**Crystals of space group Pm: bulk modulus, density and volume per atom**

For 15 crystals of space group Pm we have calculated the bulk modulus, density and volume per atom with PET-MAD-S 1.6, using UPET, and the results are collected in the following table.

| crystal | bulk modulus (GPa) | density (g/cm³) | volume per atom (Å³) |
|---|---|---|---|
| Si4GeSnN8 | 210.2 | 4.2 | 11.703 |
| TaW2Mo3 | 194.7 | 14.3 | 16.156 |
| ScAl4Ga3N8 | 189.9 | 4.4 | 11.253 |
| ZrHf5N4 | 181.8 | 12.4 | 13.959 |
| ZrNb3Si4 | 176.0 | 6.3 | 15.769 |
| Hf3TaSi3Ge | 154.0 | 10.9 | 16.666 |
| TiW2MoGe8 | 148.2 | 9.6 | 15.818 |
| Nb3Ga3N8 | 119.3 | 5.1 | 13.886 |
| Ga2Au2SeS3 | 73.8 | 7.7 | 19.193 |
| Cu4BiAsP2S4 | 69.9 | 5.2 | 19.540 |
| LiAg5Sn2 | 67.7 | 8.8 | 18.544 |
| NaScAl4 | 61.7 | 2.5 | 19.373 |
| Mg6AlB3S12 | 57.9 | 2.3 | 18.976 |
| Zn3Cd3Te4SeS | 45.5 | 5.5 | 28.988 |
| CuAg3Sb4S8 | 35.5 | 5.1 | 23.157 |

A larger volume per atom mostly goes together with a lower bulk modulus in this table, although some crystals depart from this. Exceptions exist, and TaW2Mo3 and Nb3Ga3N8 provide one. Although TaW2Mo3 has the larger volume per atom of the two, 16.156 Å³ against 13.886 Å³, its bulk modulus of 194.7 GPa is higher than that of Nb3Ga3N8, 119.3 GPa.